**Minimum direct gap and ionisation energy of sheets that contain bismuth**

The values in the table were obtained from HSE06@PBE calculations in GPAW 26.7.0 and cover the minimum direct gap and ionisation energy of 11 sheets that contain bismuth. Structural relaxation had been carried out earlier with r2SCAN+D3(BJ), and the relaxed structures were used as given.

| crystal | form | minimum direct gap (eV) | ionisation energy (eV) |
|---|---|---|---|
| Bi2TeSe2 | parallel, Se over Se | 1.69 | 6.02 |
| AgBiP2Se6 | 2 layers | 2.43 | 6.03 |
| BiSbI6 | single layer | 3.07 | 6.63 |
| BiBr3 | single layer | 3.91 | 7.72 |
| Bi2Sb2Te5Se | 2 layers | 0.78 | 5.13 |
| Bi2S3 | turned 180°, S over Bi | 1.43 | 6.52 |
| BiBrO | single layer | 4.02 | 7.89 |
| BiSb3Se6 | 2 layers | 0.75 | 5.54 |
| Bi2Te2S | parallel, Te over S | 1.07 | 5.43 |
| BiSb3Te2Se4 | single layer | 1.50 | 5.84 |
| Bi2S2O | single layer | 1.28 | 5.20 |

BiBrO gave the largest minimum direct gap of all the crystals listed (4.02 eV), and BiSb3Se6 gave the smallest minimum direct gap (0.75 eV). Across the table, the minimum direct gap was generally larger for crystals whose ionisation energy was higher. Bi2S3 did not follow this tendency. Its ionisation energy was higher than that of Bi2TeSe2 (6.52 eV against 6.02 eV), yet its minimum direct gap was smaller, at 1.43 eV against 1.69 eV. A further deviation appeared when BiSb3Se6 was compared with Bi2S2O. The minimum direct gap of BiSb3Se6 came out smaller (0.75 eV against 1.28 eV), although BiSb3Se6 had the higher ionisation energy (5.54 eV against 5.20 eV).